**Overview of the calculated densities of states near the Fermi level of crystals that contain silicon**

For 8 crystals that contain silicon, the densities of states near the Fermi level were calculated with r2SCAN using the unnamed code, and the results are given in the table. Prior to these calculations, the structures were relaxed with LDA. The mean atomic mass listed in the table is obtained from the formula alone, not from the calculations.

| crystal | mean atomic mass (u) | DOS within 0.2 eV of the Fermi level (states/eV per atom) |
|---|---|---|
| Pd2Si (P-62m) | 80.31 | 0.19 |
| Pt2SiGe (Pmc2_1) | 122.72 | 0.21 |
| Si3Sn2Pb2C3 (R3m) | 77.21 | 0.20 |
| TiCoNiSi6 (I4mm) | 37.11 | 0.30 |
| PdIrSiGe (Pm) | 99.84 | 0.17 |
| NiPt2IrSi2 (R-3m) | 116.21 | 0.56 |
| NiPdSi2 (P2_1/m) | 55.32 | 0.28 |
| SiSn2C (R3m) | 69.38 | 0.18 |

When the crystals are compared by mean atomic mass, no consistent pattern in the density of states near the Fermi level emerges. For the remaining crystals the mean density of states near the Fermi level is 0.19 states/eV per atom, whereas for the 3 crystals that contain nickel it is 0.38 states/eV per atom. The density of states near the Fermi level is highest for NiPt2IrSi2 (0.56 states/eV per atom) and lowest for PdIrSiGe (0.17 states/eV per atom).